**Crystals of space group Imm2: density and formation energy**

We report here the density and formation energy of 8 crystals of space group Imm2, each calculated with PBEsol in VASP 6.6.1.

| crystal | density (g/cm³) | formation energy (eV/atom) |
|---|---|---|
| HfTaSnO6 | 9.9 | -2.6238 |
| GeSn2Pb3 | 7.2 | 0.2213 |
| Mg2Hg3Te5 | 6.3 | -0.4027 |
| Sn5Te2Se2S | 6.2 | -0.3536 |
| Sc2GaBN4 | 4.6 | -0.7049 |
| Si3Sn2C | 4.6 | 0.4352 |
| Al6InSb5As2 | 4.4 | -0.1585 |
| Al3Ga2AsP4 | 3.3 | -0.4723 |

Within this set, the formation energy shows no evident dependence on the density. Of all entries, HfTaSnO6 has the highest density (9.9 g/cm³) and Al3Ga2AsP4 the lowest (3.3 g/cm³). Some of these crystals exist only on paper, and calculations of this kind cannot tell whether all of them can be made.